Density of states near the Fermi level, net spin moment per atom and degree of spin polarisation near the Fermi level for crystals of space group P3m1

For 15 crystals of space group P3m1 we calculated the density of states near the Fermi level, net spin moment per atom and degree of spin polarisation near the Fermi level with LDA in GPAW. The values are set out in the following table. Structural relaxation was carried out separately, with rev-vdW-DF2, prior to these calculations.

```
crystal,DOS within 0.2 eV of the Fermi level (states/eV per atom),net moment per atom (μB),degree of spin polarisation (%)
MnWSe2S2,0.37,0.188,81.5
VPtSe2S2,0.41,0.189,70.9
VPtSnSe6,0.37,0.136,68.8
HfVPtSe6,0.36,0.131,65.5
ZrVSnSe6,0.39,0.123,61.5
ZrTiVS6,0.29,0.109,46.8
FeWSeS3,0.53,0.275,42.0
TiVPtSe6,0.43,0.122,39.3
VMoTe3Se,0.41,0.111,36.5
VWSe3S,0.44,0.109,29.0
HfReTe4,0.73,0.124,28.0
VMoTeSe3,0.46,0.102,26.9
VPbAsN,0.64,0.215,15.8
VSnTe3Se,0.63,0.141,6.9
MnIn2GeTe5,0.46,0.463,6.8
```

HfReTe4 shows the highest density of states near the Fermi level in the table, at 0.73 states/eV per atom, whilst ZrTiVS6 shows the lowest, at 0.29 states/eV per atom. There is a general tendency for the degree of spin polarisation near the Fermi level to be lower where the density of states near the Fermi level is higher. VPtSe2S2 and ZrTiVS6 are an exception: the density of states near the Fermi level of VPtSe2S2 is higher (0.41 states/eV per atom against 0.29 states/eV per atom), but its degree of spin polarisation near the Fermi level of 70.9 % is higher than that of ZrTiVS6 (46.8 %). Averaged over the 5 crystals that contain tellurium, the density of states near the Fermi level is 0.54 states/eV per atom. For the others the mean is 0.42 states/eV per atom.